### Computed volume per atom and density across crystals of space group R-3m

The table below lists the volume per atom and density of 16 crystals of space group R-3m, all calculated with PBEsol in VASP.

```
crystal	volume per atom (Å³)	density (g/cm³)
Ge2Pb3Te5	30.2	7.73
Ge5Te3Se2	24.0	6.26
LaPd2Si	19.6	8.06
LiIn3O2	19.3	5.50
InAu3O2	18.9	10.81
Rb2PbSeSO6	18.2	4.86
Li4PCl	17.7	1.47
Nb3W	16.9	11.37
PdIr	14.3	17.38
Zr3NbC4	12.3	7.02
ScCuF4	11.5	4.43
ZrNbN2	11.1	7.93
Sc2Ga2InN5	10.8	6.40
Hf2Ti2CrC5	10.4	8.98
Co2PF	10.1	6.90
Ta2MoB6	8.9	10.80
```

Of all entries, Ta2MoB6 has the smallest volume per atom and Ge2Pb3Te5 the largest, at 8.9 Å³ and 30.2 Å³ respectively. For these crystals, volume per atom and density vary largely independently of each other. To get the density, divide the mean atomic mass (in u) by the volume per atom (in Å³) and multiply by 1.6605 to convert to g/cm³. The calculations do not tell us which of these crystals can be made, and a few of them have only been studied on paper.